### Crystals of space group Cmmm: minimum direct gaps

The minimum direct gaps given here for 9 crystals of space group Cmmm were obtained by calculation, using PBEsol as implemented in GPAW 26.7.0. Before these calculations, all structures were relaxed with a different method, PBE. The column with the mean atomic mass is derived from the formula of each crystal rather than calculated.

| crystal | minimum direct gap (eV) | mean atomic mass (u) |
|---|---|---|
| TaInO4 | 2.340 | 59.96 |
| Ba3ZrSn2O9 | 2.055 | 58.98 |
| YTaO4 | 2.475 | 55.64 |
| Mg5ZnSe6 | 0.717 | 55.06 |
| W2MoO9 | 0.929 | 50.64 |
| Nb2O5 | 2.147 | 37.97 |
| ScTaAl2O7 | 2.011 | 35.62 |
| Sc3GaN4 | 0.429 | 32.58 |
| Mg3ZnO4 | 3.148 | 25.29 |

The mean atomic mass does not follow the minimum direct gap in any clear way here. Mg3ZnO4 has the largest minimum direct gap in this set, 3.148 eV, while Sc3GaN4 has the smallest, 0.429 eV.